### Formation energy and band gap of crystals of space group P4mm that contain chlorine

For 15 crystals of space group P4mm that contain chlorine, the table gives the formation energy and band gap as calculated with PBE in VASP 6.6.1.

```
crystal       formation energy (eV/atom)  band gap (eV)
LiAg3Br2Cl2                        -0.74          0.864
In2Tl2IBr2Cl                       -0.77          1.542
Hf2Si2PCl                          -0.81          0.000
InTlBrCl                           -0.85          1.722
Zr2Ge2PCl                          -0.85          0.000
CsTlICl                            -1.37          2.758
Cs2Sn2Br3Cl3                       -1.40          0.701
CsTlBrCl                           -1.46          2.988
Pb2BrClF2                          -1.76          3.025
CsRbICl                            -1.78          4.059
Cs2Li2Br3Cl                        -1.79          4.102
Cs2BrCl                            -1.89          4.403
Cs2Rb2BrCl3                        -1.89          4.572
CsSrICl2                           -2.15          4.394
CsRbClF                            -2.27          4.781
```

The mean band gap is 3.640 eV among the 9 crystals that contain caesium and 1.192 eV among the others. The formation energy and the band gap run in opposite directions, with a higher formation energy generally going with a smaller band gap. Compared with Zr2Ge2PCl, LiAg3Br2Cl2 has a higher formation energy (-0.74 eV/atom against -0.85 eV/atom) but a larger band gap (0.864 eV against 0.000 eV), contrary to the trend.